## Point defects in crystals that contain sodium compared by maximum atomic spin moment and maximum gap near the Fermi level

The rows hold 7 point defects in crystals that contain sodium. Their maximum atomic spin moment and maximum gap near the Fermi level are calculated values, obtained with PBE in GPAW 26.7.0.

```
crystal    crystal structure                      defect  max. spin moment of an atom (μB)  max. gap near the Fermi level (eV)
Na4Br3Cl               Pm-3m                    16.7% Te                             0.333                               2.719
K4NaCl5                 R-3m  Te-doped, cell of 30 atoms                             0.349                               2.983
NaCoO2              P6_3/mmc  Zn-doped, cell of 32 atoms                             0.235                               0.720
Na3ScCl6              P2_1/c  Ti-doped, cell of 40 atoms                             0.778                               2.791
NaYF4                   R-3m                       25% O                             0.468                               5.704
NaLi3C4                 Pmm2   P-doped, cell of 32 atoms                             0.164                               2.573
Na2TaNbO6                 C2                      25% Hg                             0.327                               1.821
```

Where the maximum atomic spin moment is larger, the maximum gap near the Fermi level is mostly larger too. Compare Zn-doped NaCoO2 with P-doped NaLi3C4. The maximum atomic spin moment is 0.235 μB for Zn-doped NaCoO2 and 0.164 μB for P-doped NaLi3C4. The maximum gap near the Fermi level is 0.720 eV and 2.573 eV. So Zn-doped NaCoO2 has the larger maximum atomic spin moment and yet the smaller maximum gap near the Fermi level. No crystal in the table exceeds Ti-doped Na3ScCl6 in maximum atomic spin moment, at 0.778 μB. None falls below P-doped NaLi3C4, at 0.164 μB.